Listed here are 8 point defects in crystals that contain tungsten together with their maximum atomic spin moment and distance to the site's neighbours, each value having been calculated at the PBEsol level in VASP 6.6.1.

| crystal | crystal structure | defect | max. spin moment of an atom (μB) | mean distance to neighbours (Å) |
|---|---|---|---|---|
| In6WO12 | R-3 | 8.33% N | 0.465 | 2.208 |
| Mn3WO6 | R-3 | Mo-doped, cell of 40 atoms | 4.337 | 1.947 |
| WMoO6 | P4/n | 4.17% N | 0.308 | 1.749 |
| WO3 | ReO3 type | N-doped, cell of 32 atoms | 0.420 | 1.919 |
| V3WO8 | Pmm2 | 6.25% N | 1.268 | 1.870 |
| CrW2MoN4 | P-3m1 | Ni-doped, cell of 32 atoms | 1.126 | 2.132 |
| W2MoSe3S3 | – | Br-doped, sheet, cell of 27 atoms | 0.324 | 2.662 |
| Sr2NiWO6 | I4/m | Nb-doped, cell of 40 atoms | 1.455 | 1.974 |

At the upper end of the range of distances to the site's neighbours stands Br-doped W2MoSe3S3 with 2.662 Å, and at the lower end WMoO6 with 4.17% N with 1.749 Å. The values of the distance to the site's neighbours and the maximum atomic spin moment vary independently of each other in this table, as far as can be seen. A similar distance to the site's neighbours does not imply a similar maximum atomic spin moment: Mo-doped Mn3WO6 and Nb-doped Sr2NiWO6 have distances to the site's neighbours of 1.947 Å and 1.974 Å but maximum atomic spin moments of 4.337 μB and 1.455 μB.